The minimum direct gap, lattice parameter a and elastic constant C13 of crystals of space group I-4m2

Here we turn to 10 crystals of space group I-4m2. Their minimum direct gap, lattice parameter a and elastic constant C13, as calculated with PBE+D3(BJ) in CP2K, are listed in the table that follows.

| crystal | minimum direct gap (eV) | a (Å) | C13 (GPa) |
|---|---|---|---|
| Al2GaN3 | 3.2 | 3.132 | 148.00 |
| AlIn2P3 | 1.3 | 4.064 | 56.78 |
| Zn3SeS2 | 1.7 | 3.880 | 59.30 |
| Al3As2P | 1.9 | 3.965 | 57.39 |
| Al2GaSb3 | 0.8 | 4.356 | 39.12 |
| LaAlS3 | 0.3 | 3.974 | 33.94 |
| AlIn2As3 | 0.2 | 4.226 | 46.13 |
| Cd3SeS2 | 0.8 | 4.217 | 50.41 |
| Al5Sb3As2 | 0.9 | 4.225 | 44.61 |
| Al3As2N | 0.3 | 3.738 | 70.05 |

The elastic constant C13 ranges from 33.94 GPa for LaAlS3 up to 148.00 GPa for Al2GaN3. We can see a general tendency here: where the elastic constant C13 is higher, the lattice parameter a is mostly smaller. Looking closely, AlIn2As3 and LaAlS3 do not fit the pattern. The elastic constant C13 is 46.13 GPa for AlIn2As3 and 33.94 GPa for LaAlS3, while the lattice parameter a is 4.226 Å for AlIn2As3 and 3.974 Å for LaAlS3, so the lattice parameter a of AlIn2As3 is larger.